# Density of states near the Fermi level and defect formation energy of point defects in crystals that contain molybdenum

Here we turn to 8 point defects in crystals that contain molybdenum, whose density of states near the Fermi level and defect formation energy were calculated with PBE. All calculations were made in CP2K 2026.2, and the table below sets out the results.

```
crystal    crystal structure                                                                        defect  DOS within 0.4 eV of the Fermi level (states/eV per atom)  defect formation energy (eV)
Al2Mo                 P4/mmm                                              O interstitial, cell of 37 atoms                                                      0.419                         −2.95
MoSiC2                 P-4m2     C-on-Si antisite, +1% biaxial strain in the (001) plane, cell of 32 atoms                                                      0.480                          2.45
W2MoSi6                 Fmmm                     Si vacancy (next to 3 Mo, 5 Si and 2 W), cell of 26 atoms                                                      0.343                          2.64
WMo                   P4/mmm  Mo-on-W antisite, +0.75% biaxial strain in the (001) plane, cell of 32 atoms                                                      0.545                          0.01
NbMoN2              P6_3/mmc                                           Nb-on-Mo antisite, cell of 32 atoms                                                      0.298                         −1.36
Zr2NbMoC4               C2/m                                           Zr-on-Nb antisite, cell of 32 atoms                                                      0.357                         −0.42
Ti3MoSi8                Imm2                             Mo-on-Ti antisite (site 2 of 2), cell of 36 atoms                                                      0.434                          1.38
MoC                  WC type                                              H interstitial, cell of 37 atoms                                                      0.199                          0.63
```

The highest density of states near the Fermi level in the table belongs to the Mo-on-W antisite in WMo (0.545 states/eV per atom), the lowest to the H interstitial in MoC (0.199 states/eV per atom). For the crystals at hand, the defect formation energy does not follow the density of states near the Fermi level in any recognisable way.

Each defect is taken as neutral, and its energy is given for exchange of atoms with the pure elements.